**Mean nearest-neighbour distance, elastic constant C12, elastic constant C44 and elastic constant C13 in crystals of space group P3m1**

Below are 11 crystals of space group P3m1. For each, the mean nearest-neighbour distance, elastic constant C12, elastic constant C44 and elastic constant C13 are given. The values come from EAM calculations in LAMMPS 22 Jul 2025.

```
crystal    mean nearest-neighbour distance (Å)  C12 (GPa)  C44 (GPa)  C13 (GPa)
NiCuMo                                   2.600         64         23      54.83
TiCu                                     2.681         94         36      64.95
Ti2Ta                                    2.825        101         37      76.55
Al2NiCuPt                                2.484        101         39      77.12
Fe2Co3Ni                                 2.510        112         43      81.44
Co6Ni5Cu                                 2.500        142         58      92.43
CoCuAu                                   2.589        121         37     106.66
AlCoNi                                   2.480        149         65     107.61
Co5Ni4Pt                                 2.490        155         59     113.82
Fe3CoNiPt                                2.424        157         66     126.63
CoPdPt                                   2.613        199         62     171.46
```

Of all entries, Ti2Ta has the largest mean nearest-neighbour distance: 2.825 Å. At the other end is Fe3CoNiPt, with 2.424 Å. In most cases a higher elastic constant C44 goes with a smaller mean nearest-neighbour distance. This is a tendency, not a law. An exception: CoPdPt has a higher elastic constant C44 than Al2NiCuPt (62 GPa against 39 GPa). Its mean nearest-neighbour distance is larger all the same (2.613 Å against 2.484 Å). Ti2Ta is also an exception. Its elastic constant C44 is higher than that of NiCuMo, 37 GPa against 23 GPa. Yet its mean nearest-neighbour distance is larger: 2.825 Å against 2.600 Å.